**Crystals that contain gallium with their computed band gaps**

For 14 crystals that contain gallium, the table gives the band gaps. These are calculated values, obtained with PBE+D3(BJ) in GPAW. The geometries used here come from an earlier relaxation with PBE, not with the method that produced the tabulated values. The mean atomic mass column is derived from the formula and is not a computed property.

```json
[
  {"crystal": "Ga4SbAsP2", "structure": "Cm", "band gap (eV)": 0.0, "mean atomic mass (u)": 67.2},
  {"crystal": "GaIn2As3", "structure": "P3m1", "band gap (eV)": 0.0, "mean atomic mass (u)": 87.4},
  {"crystal": "GaInSb2", "structure": "R3m", "band gap (eV)": 0.0, "mean atomic mass (u)": 107.0},
  {"crystal": "AlGa3Sb2P2", "structure": "I2_12_12_1", "band gap (eV)": 0.2, "mean atomic mass (u)": 67.7},
  {"crystal": "GaInAsP", "structure": "I2_12_12_1", "band gap (eV)": 0.3, "mean atomic mass (u)": 72.6},
  {"crystal": "GaSbTe3", "structure": "Cc", "band gap (eV)": 0.7, "mean atomic mass (u)": 114.9},
  {"crystal": "Al2GaIn3N6", "structure": "Cm", "band gap (eV)": 0.8, "mean atomic mass (u)": 46.0},
  {"crystal": "GaAlAs2", "structure": "Pmn2_1", "band gap (eV)": 0.9, "mean atomic mass (u)": 61.6},
  {"crystal": "AlGa2As2P", "structure": "I-4m2", "band gap (eV)": 1.1, "mean atomic mass (u)": 57.9},
  {"crystal": "Al5GaAs6", "structure": "Pmm2", "band gap (eV)": 1.4, "mean atomic mass (u)": 54.5},
  {"crystal": "GaInO3", "structure": "Pna2_1", "band gap (eV)": 1.4, "mean atomic mass (u)": 46.5},
  {"crystal": "GaBi3O6", "structure": "R3", "band gap (eV)": 2.2, "mean atomic mass (u)": 79.3},
  {"crystal": "Al2GaBN4", "structure": "Ama2", "band gap (eV)": 3.0, "mean atomic mass (u)": 23.8},
  {"crystal": "Al2GaBN4", "structure": "I-42m", "band gap (eV)": 3.1, "mean atomic mass (u)": 23.8}
]
```

Crystals with a larger band gap tend to have a lower mean atomic mass, though the trend has exceptions. Compare GaBi3O6 with Al2GaIn3N6. The band gap is 2.2 eV for GaBi3O6 and 0.8 eV for Al2GaIn3N6, so GaBi3O6 has the larger band gap. Even so, its mean atomic mass is higher: 79.3 u against 46.0 u. If you separate out the 3 crystals that contain nitrogen, their mean band gap comes to 2.3 eV. The remaining crystals have a mean of 0.7 eV.